Using VASP, the minimum direct gap, mean nearest-neighbour distance and density of the 7 crystals that contain sulfur collected in this table were computed with r2SCAN+rVV10. As for the mean atomic mass, it is fixed by the formula and does not depend on the calculations.

| crystal | structure | minimum direct gap (eV) | mean nearest-neighbour distance (Å) | mean atomic mass (u) | density (g/cm³) |
|---|---|---|---|---|---|
| BS | P-3m1 | 3.4 | 1.82 | 21.4 | 2.6 |
| TiSn2S6 | P-31m | 0.6 | 2.49 | 53.1 | 4.0 |
| ZnS | zinc blende | 2.7 | 2.32 | 48.7 | 4.2 |
| GeSnS2 | Cm | 0.3 | 2.56 | 63.9 | 4.7 |
| LaHS | P4/nmm | 0.3 | 2.64 | 57.3 | 5.3 |
| HfS3 | P2_1/m | 1.5 | 2.32 | 68.7 | 5.6 |
| PtSeS | P3m1 | 0.8 | 2.45 | 102.0 | 8.5 |

In most cases, a larger minimum direct gap goes together with a smaller mean nearest-neighbour distance. With 2.64 Å, LaHS shows the largest mean nearest-neighbour distance in the table, while the smallest mean nearest-neighbour distance, 1.82 Å, belongs to BS.